**Computed maximum shift of a host atom, defect formation energy and outward shift of the neighbours for a set of point defects in crystals that contain titanium**

Listed here are 6 point defects in crystals that contain titanium together with their maximum shift of a host atom, defect formation energy and outward shift of the neighbours, as calculated in UPET at the PET-MAD-S 1.6 level.

| crystal | crystal structure | defect | max. shift of a host atom (Å) | defect formation energy (eV) | mean outward shift of neighbours (Å) |
|---|---|---|---|---|---|
| Ti8N5 | P-4m2 | Ti vacancy (site 3 of 4), cell of 25 atoms | 0.096 | 4.26 | 0.05 |
| ScTi3N4 | Pm-3m | Ti vacancy, cell of 31 atoms | 0.111 | 3.89 | 0.09 |
| TiNbAlC | P-3m1 | C vacancy (next to 6 Ti), cell of 31 atoms | 0.060 | 3.54 | 0.06 |
| Hf2Ti2CN3 | P4/mmm | N vacancy (next to 4 Hf and 2 Ti), cell of 31 atoms | 0.043 | 3.48 | 0.02 |
| TiTaSi2 | P-6m2 | Ti vacancy, cell of 35 atoms | 0.120 | 2.81 | -0.08 |
| Ti3Al8W | Amm2 | Al vacancy (next to 8 Al, 2 Ti and 2 W), cell of 35 atoms | 0.091 | 1.55 | -0.03 |

The maximum shift of a host atom shows no obvious dependence on the outward shift of the neighbours across the table.

Defect energies are given for neutral defects, with atoms exchanged with the pure elements.